## Calculated gap between filled and empty levels and maximum shift of a host atom of nitrogen interstitials

For 9 nitrogen interstitials, the gap between filled and empty levels and maximum shift of a host atom were calculated with PBEsol in VASP. The values are collected in the following table.

| crystal | crystal structure | defect | gap between filled and empty levels (eV) | max. shift of a host atom (Å) |
|---|---|---|---|---|
| TaNbP4 | Cm | N interstitial, cell of 37 atoms | 0.000 | 0.194 |
| Ge2SiN4 | I-42d | N interstitial, cell of 29 atoms | 0.142 | 0.545 |
| Sn3N4 | Fd-3m | N interstitial, cell of 29 atoms | 0.000 | 0.678 |
| Sc3GaInN5 | Cm | N interstitial, cell of 31 atoms | 0.234 | 0.697 |
| Si2GeN4 | Cc | N interstitial, cell of 29 atoms | 0.404 | 0.709 |
| Si5GeN8 | I-4 | N interstitial, cell of 29 atoms | 0.135 | 0.861 |
| Sc2AlIn2N5 | R3m | N interstitial, cell of 41 atoms | 0.000 | 0.337 |
| GaInN2 | Cm | N interstitial, cell of 37 atoms | 0.000 | 0.566 |
| Si3Ge3N8 | Imm2 | N interstitial, cell of 29 atoms | 0.000 | 0.487 |

Among these crystals, the N interstitial in Si5GeN8 has the largest maximum shift of a host atom, at 0.861 Å, and the N interstitial in TaNbP4 the smallest, at 0.194 Å. For most pairs of crystals, the one with the larger maximum shift of a host atom also has the larger gap between filled and empty levels. The N interstitial in Sn3N4 and the N interstitial in Ge2SiN4 run against this tendency. The N interstitial in Sn3N4 has the larger maximum shift of a host atom of the two (0.678 Å and 0.545 Å), while its gap between filled and empty levels is smaller (0.000 eV and 0.142 eV). The N interstitial in Sc3GaInN5 and the N interstitial in Si2GeN4 have nearly the same maximum shift of a host atom, 0.697 Å and 0.709 Å, but clearly different values of gap between filled and empty levels, 0.234 eV and 0.404 eV.